## Crystals that contain magnesium compared by minimum direct gap, volume per atom and density

Using SIESTA at the PW91 level, we computed the minimum direct gap, volume per atom and density of 11 crystals that contain magnesium. The table collects these results. The mean atomic mass is included for comparison. It is taken from the formula and does not depend on the calculations.

| crystal | structure | minimum direct gap (eV) | volume per atom (Å³) | mean atomic mass (u) | density (g/cm³) |
|---|---|---|---|---|---|
| Mg2ZnCdO4 | P4mm | 1.9 | 11.0 | 36.30 | 5.473 |
| MgZnGa4O8 | F-43m | 2.7 | 10.9 | 35.47 | 5.404 |
| MgZn2CdO4 | Cm | 0.9 | 13.4 | 41.43 | 5.137 |
| MgZn3O4 | Cm | 1.4 | 12.3 | 35.56 | 4.785 |
| Mg5Zn3O8 | R3m | 2.0 | 9.9 | 27.85 | 4.668 |
| MgCdTe2 | R3m | 1.3 | 35.6 | 97.98 | 4.573 |
| Mg3ZnO4 | P4/mmm | 3.3 | 9.9 | 25.29 | 4.261 |
| MgZnAl4O8 | F-43m | 4.3 | 9.8 | 23.26 | 3.921 |
| MgSc4ZnO8 | F-43m | 3.6 | 12.2 | 28.39 | 3.859 |
| KMgSb | P4/nmm | 1.3 | 32.6 | 61.72 | 3.141 |
| Mg5SeS4 | R3m | 2.7 | 24.4 | 32.87 | 2.241 |

Crystals with a larger minimum direct gap mostly have a lower mean atomic mass, although this is a tendency rather than a strict rule. The tendency does not hold for MgZnGa4O8 and Mg5Zn3O8. The minimum direct gap of MgZnGa4O8 is larger, 2.7 eV against 2.0 eV, but its mean atomic mass, 35.47 u, is higher than that of Mg5Zn3O8, 27.85 u. The minimum direct gap ranges from 0.9 eV for MgZn2CdO4 to 4.3 eV for MgZnAl4O8. If we take only the 3 crystals that contain cadmium, we find a mean minimum direct gap of 1.4 eV, compared with 2.7 eV for all others.